Computed mean nearest-neighbour distance, density and density of states at the Fermi level of crystals that contain niobium

The table lists the mean nearest-neighbour distance, density and density of states at the Fermi level of 6 crystals that contain niobium, which we calculate with PBEsol in the unnamed plane-wave code.

| crystal | mean nearest-neighbour distance (Å) | density (g/cm³) | DOS at the Fermi level (states/eV per atom) |
|---|---|---|---|
| NbN (rock salt) | 2.1899 | 8.453 | 0.467 |
| NbSi4C5 (I-4m2) | 1.9129 | 3.979 | 0.262 |
| Sr2HfNbO6 (P4/mmm) | 2.1859 | 6.723 | 0.228 |
| Sc2NbPbO6 (R32) | 2.0079 | 6.374 | 0.595 |
| ZrNbPb2O6 (Pmm2) | 2.1065 | 8.318 | 0.269 |
| LuNbC2 (R-3m) | 2.2705 | 9.940 | 0.167 |

A larger mean nearest-neighbour distance tends to go with a higher density in this set. An exception is Sr2HfNbO6, whose mean nearest-neighbour distance of 2.1859 Å is larger than that of ZrNbPb2O6 (2.1065 Å), while its density, 6.723 g/cm³, is lower than that of ZrNbPb2O6, 8.318 g/cm³.